Calculations with MS-B86bl in VASP 6.6.1 provide the volume per atom and formation energy of 8 crystals of three elements, which are given in the table below. Of the quantities listed, only the mean atomic mass is obtained from the formula rather than from the calculations.

\begin{tabular}{lrrr}
\hline
crystal & volume per atom (Å³) & mean atomic mass (u) & formation energy (eV/atom) \\
\hline
Pr2SeO2 (P-3m1) & 19.484 & 79 & -3.07 \\
BaNbO3 (cubic perovskite) & 13.930 & 56 & -2.75 \\
Ti3SnO8 (Immm) & 11.133 & 33 & -2.59 \\
SrCdO2 (P4/mmm) & 15.674 & 58 & -1.72 \\
SiGe6O8 (F-43m) & 16.860 & 39 & -1.35 \\
Y6Al2O (Fm-3m) & 24.688 & 67 & -0.79 \\
FeSiGe (I4/mmm) & 13.170 & 52 & -0.18 \\
Ag4Au4Sn (Imm2) & 17.685 & 149 & -0.07 \\
\hline
\end{tabular}

The formation energy ranges from -3.07 eV/atom for Pr2SeO2 to -0.07 eV/atom for Ag4Au4Sn. Sorting the crystals by formation energy gives no recognizable order in the mean atomic mass.